# Density of states near the Fermi level, substitution energy and change in volume per atom of point defects in crystals that contain iridium

Calculations with HSE06 in the unnamed code gave density of states near the Fermi level, substitution energy and change in volume per atom for 15 point defects in crystals that contain iridium, as tabulated below.

```
crystal,crystal structure,defect,DOS within 0.4 eV of the Fermi level (states/eV per atom),substitution energy (eV),change in volume (%)
IrO2,P4_2/mnm,"Be-doped, cell of 24 atoms",0.313,-1.707,-3.206
Ir5Sn7,I4mm,"Co-doped, cell of 36 atoms",0.280,1.437,-0.973
VIr3,Cu3Au type,"Co-doped, cell of 32 atoms",0.355,1.350,-0.818
Ti2Al2Cu2PtIr,P-4m2,"Si-doped, cell of 32 atoms",0.391,0.350,-0.501
BaIrGe,P4/nmm,"As-doped, cell of 48 atoms",0.459,-0.488,-0.406
BaIn9Ir2,P6/mmm,"Cd-doped, cell of 24 atoms",0.178,0.078,-0.274
BaGa6Ir,P4/mmm,"K-doped, cell of 32 atoms",0.327,1.872,-0.255
IrGe4,P3_121,"As-doped, cell of 30 atoms",0.154,-0.234,-0.134
Zr2PtIr3Si4,P-4m2,"Hf-doped, cell of 30 atoms",0.268,0.413,-0.125
LaGa2PtIr,Cmme,"Zn-doped, cell of 30 atoms",0.371,1.009,0.199
Ir3Mo,P6_3/mmc,"Pt-doped, cell of 24 atoms",0.497,0.451,0.320
NbIr,P4/mmm,"Hf-doped, cell of 32 atoms",0.649,-0.609,0.685
VIr,P4/mmm,"Mo-doped, cell of 32 atoms",0.673,0.364,0.739
Ir3W,P6_3/mmc,"Ag-doped, cell of 24 atoms",0.438,2.590,0.773
TiIr3,Cu3Au type,"Hf-doped, cell of 32 atoms",0.534,-0.122,0.995
```

In this table, change in volume per atom and substitution energy show no clear relation. At the top of the substitution energy range is Ag-doped Ir3W with 2.590 eV. At the bottom is Be-doped IrO2 with −1.707 eV.

The defects carry no charge. Atoms removed or added are exchanged with the pure elements.